# Calculated volume per atom and maximum zone-centre phonon frequency without LO shift of crystals of space group P-43n that contain oxygen

Using MACE with MACE-MPA-0, we calculated the volume per atom and maximum zone-centre phonon frequency without LO shift of 6 crystals of space group P-43n that contain oxygen. Here are the numbers.

| crystal | volume per atom (Å³) | max. phonon at Γ, no LO shift (cm⁻¹) |
|---|---|---|
| K3SbO4 | 21.74 | 705.9 |
| Au3SbO4 | 16.00 | 538.8 |
| Na3SbO4 | 15.60 | 716.2 |
| Ag3AsO4 | 15.30 | 701.3 |
| Ag3PO4 | 14.36 | 904.8 |
| Ag3NO4 | 12.95 | 677.2 |

In this table there is no clear relation between the maximum zone-centre phonon frequency without LO shift and the volume per atom. On average, the volume per atom is 17.78 Å³ for the 3 crystals that contain antimony and 14.20 Å³ for all others. A good pair to compare is K3SbO4 and Na3SbO4. Their maximum zone-centre phonon frequencies without LO shift are close, at 705.9 cm⁻¹ and 716.2 cm⁻¹, while their volumes per atom are well apart, at 21.74 Å³ and 15.60 Å³.